Crystals of three elements compared by longitudinal speeds of sound

Using the unnamed code and HSE12s, the longitudinal speeds of sound were calculated for 10 crystals of three elements, as listed in the table below. The mean atomic mass in the table is not a calculated result. It follows directly from the formula.

```
crystal,longitudinal speed of sound (km/s),mean atomic mass (u)
SrIrAs (P6_3/mmc),4.06,118.25
Ti2Pb2O5 (P4/mmm),4.67,65.57
YAgS2 (P-42_1m),4.80,65.22
Al3NiAg2 (P4/mmm),4.87,59.23
ScAgS2 (P-42_1m),5.11,54.24
LaZnSi (P6_3/mmc),5.34,77.46
Al2NiAg (Heusler),5.41,55.13
Al2NiCu (Heusler),6.36,44.05
Sr2Ti2O5 (P4/mmm),7.03,39.00
LiCo2Si (Heusler),7.78,38.22
```

Of all the crystals listed, LiCo2Si comes out with the highest longitudinal speed of sound (7.78 km/s), while SrIrAs has the lowest (4.06 km/s). Crystals with a higher mean atomic mass mostly have a lower longitudinal speed of sound. LaZnSi and YAgS2 go against this: LaZnSi has a mean atomic mass of 77.46 u and YAgS2 one of 65.22 u, but the longitudinal speed of sound is 5.34 km/s for LaZnSi and 4.80 km/s for YAgS2, so that of LaZnSi is higher.